## Computed values for crystals of three elements: density of states near the Fermi level and Fermi velocity

The following data cover 7 crystals of three elements. Their density of states near the Fermi level and Fermi velocity were calculated with r2SCAN+SOC, using the unnamed plane-wave code. All crystal structures were relaxed beforehand with PBEsol. The mean atomic mass requires no calculation, being determined by the formula.

```json
[
  {"crystal": "Ta2RuW (P4/mmm)", "DOS within 0.2 eV of the Fermi level (states/eV per atom)": 0.327, "mean Fermi velocity (×10⁵ m/s)": 3.98, "mean atomic mass (u)": 161.7},
  {"crystal": "TiTaRu2 (P4/mmm)", "DOS within 0.2 eV of the Fermi level (states/eV per atom)": 0.700, "mean Fermi velocity (×10⁵ m/s)": 3.49, "mean atomic mass (u)": 107.7},
  {"crystal": "Hf2CN (P-3m1)", "DOS within 0.2 eV of the Fermi level (states/eV per atom)": 0.265, "mean Fermi velocity (×10⁵ m/s)": 5.94, "mean atomic mass (u)": 95.7},
  {"crystal": "Al2RhOs (Heusler)", "DOS within 0.2 eV of the Fermi level (states/eV per atom)": 0.275, "mean Fermi velocity (×10⁵ m/s)": 8.32, "mean atomic mass (u)": 86.8},
  {"crystal": "NbMoAs2 (P-3m1)", "DOS within 0.2 eV of the Fermi level (states/eV per atom)": 0.435, "mean Fermi velocity (×10⁵ m/s)": 4.29, "mean atomic mass (u)": 84.7},
  {"crystal": "ZnSiSb2 (R3m)", "DOS within 0.2 eV of the Fermi level (states/eV per atom)": 0.163, "mean Fermi velocity (×10⁵ m/s)": 4.77, "mean atomic mass (u)": 84.2},
  {"crystal": "TaPC2 (R3m)", "DOS within 0.2 eV of the Fermi level (states/eV per atom)": 0.617, "mean Fermi velocity (×10⁵ m/s)": 2.71, "mean atomic mass (u)": 59.0}
]
```

There is a general tendency for a higher Fermi velocity to be accompanied by a lower density of states near the Fermi level. The tendency does not hold for Al2RhOs and ZnSiSb2. Here the crystal with the higher Fermi velocity, Al2RhOs (8.32 ×10⁵ m/s against 4.77 ×10⁵ m/s), has the higher density of states near the Fermi level (0.275 states/eV per atom against 0.163 states/eV per atom). Taking the 3 crystals that contain tantalum separately gives a mean Fermi velocity of 3.39 ×10⁵ m/s, while the remaining crystals average 5.83 ×10⁵ m/s. The values of Fermi velocity span the interval between TaPC2, with 2.71 ×10⁵ m/s, and Al2RhOs, with 8.32 ×10⁵ m/s.